Crystals of space group P3m1: elastic constant C44, Poisson's ratio, band gap and elastic constant C33

We list 9 crystals of space group P3m1 in the table below. Each row shows the elastic constant C44, Poisson's ratio, band gap and elastic constant C33 of one crystal. These values were computed with PBEsol in VASP.

```
crystal       C44 (GPa)  Poisson's ratio  band gap (eV)  C33 (GPa)
Ga4In2Sb3As3         26             0.27            0.0        108
Hg3Te2S              12             0.36            0.0         76
Zn3HgTe2S2           15             0.34            0.0        112
In4SbAs2P            20             0.31            0.0        104
CdHgS2               14             0.38            0.2         94
GaIn2P3              32             0.28            0.5        141
Cd4Se3S              13             0.37            0.6         85
MgSiN2               58             0.28            1.5        324
MgZn2BeTe4           16             0.31            1.6        100
```

Of the crystals in the table, 3 contain mercury. For these, the band gap averages 0.1 eV. For the rest, it averages 0.7 eV. The band gap does not follow the elastic constant C44 in any clear way here.